# Crystals that contain molybdenum: elastic constant C13 and elastic constant C11

This table gathers 7 crystals that contain molybdenum and gives the elastic constant C13 and elastic constant C11 of each, as r2SCAN predicts them in the unnamed plane-wave code.

| crystal | C13 (GPa) | C11 (GPa) |
|---|---|---|
| Li5MoAs2N (P4/mmm) | 30.9 | 108.8 |
| HfMoN (P3m1) | 150.3 | 434.0 |
| Al3Mo (I4/mmm) | 86.5 | 168.9 |
| AgMo3 (P4/mmm) | 156.1 | 229.2 |
| W5Mo4 (P-3m1) | 210.9 | 485.9 |
| Al10WMo (P312) | 62.9 | 264.2 |
| TaNbMoP3 (P3m1) | 157.2 | 315.5 |

The highest elastic constant C11 belongs to W5Mo4 (485.9 GPa) and the lowest to Li5MoAs2N (108.8 GPa). Crystals with a higher elastic constant C11 mostly have a higher elastic constant C13 as well. Compare HfMoN with AgMo3. The elastic constant C11 is higher for HfMoN, 434.0 GPa against 229.2 GPa, and still the elastic constant C13 of HfMoN is lower: 150.3 GPa against 156.1 GPa.